Films with (100) faces that contain tin: calculated mean nearest-neighbour distance and density of states near the Fermi level

I ran PBEsol calculations in GPAW for 10 films with (100) faces that contain tin and collected their mean nearest-neighbour distance and density of states near the Fermi level in the table below.

```
crystal          crystal structure    film  mean nearest-neighbour distance (Å)  DOS within 0.2 eV of the Fermi level (states/eV per atom)
SnP(100)                      I4mm   5.7 Å                               2.5826                                                       0.69
MnCu2Sn(100)                  Ama2   8.5 Å                               2.6059                                                       0.71
Cu2AgSn(100)                Pmn2_1   6.7 Å                               2.6788                                                       0.38
Mg2Cu2SnSb(100)             Pmn2_1   4.3 Å                               2.5790                                                       0.37
Al3Sn(100)                  I4/mmm   6.4 Å                               2.9532                                                       0.44
CoAg2Sn(100)                P4/nmm   4.1 Å                               2.5709                                                       1.11
InCu2Au2Sn(100)               I4mm   6.0 Å                               2.6514                                                       0.44
SrSnP(100)                  P4/nmm   6.5 Å                               2.6208                                                       0.25
Sn(100)                   I4_1/amd   8.7 Å                               2.9709                                                       0.57
CuAu3Sn4(100)                 C2/m  16.2 Å                               2.6721                                                       0.44
```

Mean nearest-neighbour distance and density of states near the Fermi level do not appear to be related in any obvious way here. I find the largest mean nearest-neighbour distance for Sn(100), 2.9709 Å, and the smallest mean nearest-neighbour distance for CoAg2Sn(100), 2.5709 Å.